## Crystals of space group Pmn2_1 that contain germanium: calculated mean nearest-neighbour distance and density

I ran PET-MAD-S 1.6 calculations in UPET for 14 crystals of space group Pmn2_1 that contain germanium, and the table below gives the mean nearest-neighbour distance and density that came out of them. The mean atomic mass follows from the formula of each crystal and is not one of the calculated results.

```
crystal,mean nearest-neighbour distance (Å),mean atomic mass (u),density (g/cm³)
SiGeO4,1.809,27,5.33
Ni2SiGe,2.296,55,7.19
Ni4SiGe,2.335,56,8.38
Sr2Ca2SiGe,3.116,59,3.25
SiGe3,2.405,61,4.62
NiPdSiGe,2.368,66,7.83
NiPdGe2,2.414,78,8.70
CoPdGe2,2.390,78,8.88
Pd2SiGe,2.471,78,8.41
ZrPtGe2,2.577,108,9.96
PdPtGe2,2.492,112,11.39
Pt2SiGe,2.464,123,12.90
GePb2C,2.416,125,8.37
HfPtGe2,2.625,130,11.96
```

Sr2Ca2SiGe comes out with the largest mean nearest-neighbour distance in the table (3.116 Å), and SiGeO4 with the smallest mean nearest-neighbour distance (1.809 Å). The mean nearest-neighbour distance and the mean atomic mass broadly go together here, so that a larger mean nearest-neighbour distance usually comes with a higher mean atomic mass. An example that does not follow the pattern is Sr2Ca2SiGe, whose mean nearest-neighbour distance of 3.116 Å exceeds the 2.416 Å of GePb2C, while the mean atomic mass of Sr2Ca2SiGe (59 u) is lower than that of GePb2C (125 u). Take Ni2SiGe 2.296 Å, Pd2SiGe 2.471 Å, Pt2SiGe 2.464 Å, where one element moves down its group and the rest stay the same. The mean nearest-neighbour distance changes direction along the way.